### Single layers: in-plane Young's modulus and mean nearest-neighbour distance

Values of in-plane Young's modulus and mean nearest-neighbour distance for 6 single layers are given below. They were computed with UPET using PET-MAD-S 1.6+D3(BJ).

| crystal | in-plane Young's modulus (N/m) | mean nearest-neighbour distance (Å) |
|---|---|---|
| ZnGa2S4 | 116 | 2.27 |
| YClO | 122 | 2.49 |
| HfBrN | 133 | 2.33 |
| WS2 | 141 | 2.41 |
| La2Se2O | 157 | 2.65 |
| GeBrN | 172 | 2.15 |

The largest value of mean nearest-neighbour distance belongs to La2Se2O (2.65 Å), the smallest to GeBrN (2.15 Å). No clear dependence of mean nearest-neighbour distance on in-plane Young's modulus is apparent in these data.